Calculated Poisson's ratio, effective electron mass, effective hole mass and volume per atom for crystals of three elements

The table lists the Poisson's ratio, effective electron mass, effective hole mass and volume per atom of 11 crystals of three elements. All values were calculated with r2SCAN+D3(BJ) in the unnamed plane-wave code.

| crystal | structure | Poisson's ratio | electron mass (mₑ) | hole mass (mₑ) | volume per atom (Å³) |
|---|---|---|---|---|---|
| In2AsP | R3m | 0.291 | 0.04 | 0.10 | 26.722 |
| In2TeSe | R3m | 0.255 | 0.11 | 0.20 | 32.621 |
| Ga2TeSe | P-6m2 | 0.232 | 0.13 | 0.23 | 27.381 |
| ScSiTe3 | P-31m | 0.227 | 0.52 | 0.30 | 30.485 |
| Na3Li5Se4 | P-43m | 0.294 | 0.29 | 0.75 | 20.567 |
| Na7LiSe4 | P-43m | 0.259 | 0.27 | 0.86 | 24.369 |
| CdAsSe3 | R-3 | 0.262 | 0.20 | 0.93 | 25.745 |
| Sn4TeS7 | Fmm2 | 0.288 | 0.20 | 0.96 | 27.392 |
| HfGeO4 | Cmmm | 0.281 | 0.37 | 1.71 | 10.886 |
| Sr6GaN5 | P6_3/mcm | 0.297 | 0.33 | 2.05 | 20.567 |
| La2ReO5 | P4/n | 0.309 | 1.17 | 2.12 | 14.544 |

Crystals with a larger volume per atom mostly have a lower Poisson's ratio. There are exceptions. Compare Sn4TeS7 and Na7LiSe4. Sn4TeS7 has the larger volume per atom, 27.392 Å³ against 24.369 Å³. But its Poisson's ratio is higher, 0.288 against 0.259. Mean Poisson's ratio: 0.251 for the 4 crystals that contain tellurium, 0.285 for the others. A similar volume per atom does not mean a similar Poisson's ratio. Ga2TeSe and Sn4TeS7 have 27.381 Å³ and 27.392 Å³, but 0.232 and 0.288.